# Computed elastic constant C12, elastic constant C11, Poisson's ratio and volume per atom of crystals of space group R3m

Listed here are 12 crystals of space group R3m with their elastic constant C12, elastic constant C11, Poisson's ratio and volume per atom. These are calculated values, obtained with LDA in SIESTA, not measurements.

| crystal | C12 (GPa) | C11 (GPa) | Poisson's ratio | volume per atom (Å³) |
|---|---|---|---|---|
| In2TeSe | 22 | 65 | 0.2752 | 30.659 |
| In4TeSe2S | 23 | 69 | 0.2918 | 28.845 |
| GaInSb2 | 33 | 86 | 0.2823 | 31.106 |
| Al4TeSe2S | 25 | 94 | 0.2607 | 24.750 |
| Ga4TeSe2S | 26 | 96 | 0.2589 | 24.358 |
| GaInS2 | 30 | 97 | 0.2582 | 22.666 |
| Zn2TeSe | 44 | 99 | 0.3244 | 24.974 |
| CaSiGe | 36 | 128 | 0.2011 | 22.019 |
| NiPtTe2 | 80 | 146 | 0.3476 | 20.626 |
| Al2AsP | 51 | 147 | 0.2682 | 21.432 |
| Hf2BrN2Cl | 95 | 198 | 0.3065 | 16.741 |
| MoS2 | 64 | 248 | 0.2046 | 16.865 |

For these crystals the elastic constant C12 and the Poisson's ratio appear unrelated, at least in any way that is clear from the table. Consider Al4TeSe2S 0.2607, Ga4TeSe2S 0.2589, In4TeSe2S 0.2918. One element moves down its group while the rest stay the same, yet the Poisson's ratio goes up at some steps and down at others.